Table of maximum shift of a host atom, maximum gap near the Fermi level and defect formation energy for point defects in crystals that contain silicon

The following table contains the maximum shift of a host atom, maximum gap near the Fermi level and defect formation energy of 6 point defects in crystals that contain silicon. These values were obtained by calculation with PBEsol, run in the unnamed code.

| crystal | crystal structure | defect | max. shift of a host atom (Å) | max. gap near the Fermi level (eV) | defect formation energy (eV) |
|---|---|---|---|---|---|
| Si3Sn9O16 | C222 | Sn vacancy (site 2 of 3), cell of 27 atoms | 0.412 | 1.5 | 3.12 |
| Si3Ge11 | Cm | Ge interstitial, cell of 43 atoms | 0.213 | 0.3 | 3.46 |
| Si3N4 | I-43d | N interstitial, cell of 57 atoms | 0.916 | 2.4 | 4.50 |
| CaCdSi2O6 | C2/c | O vacancy (site 1 of 3), cell of 39 atoms | 0.347 | 3.3 | 5.92 |
| MgZnSi2N4 | Pc | Mg vacancy, cell of 31 atoms | 0.212 | 3.1 | 6.44 |
| LuScSi2O7 | C2 | Si vacancy, cell of 32 atoms | 0.620 | 3.9 | 15.85 |

On the whole, where the maximum gap near the Fermi level was larger, the defect formation energy was higher too. Compared with the Ge interstitial in Si3Ge11, the Sn vacancy in Si3Sn9O16 had a larger maximum gap near the Fermi level, 1.5 eV against 0.3 eV, and yet a lower defect formation energy, 3.12 eV against 3.46 eV, contrary to the tendency.

Only neutral defects were considered, and the reference for exchanged atoms was the pure elements.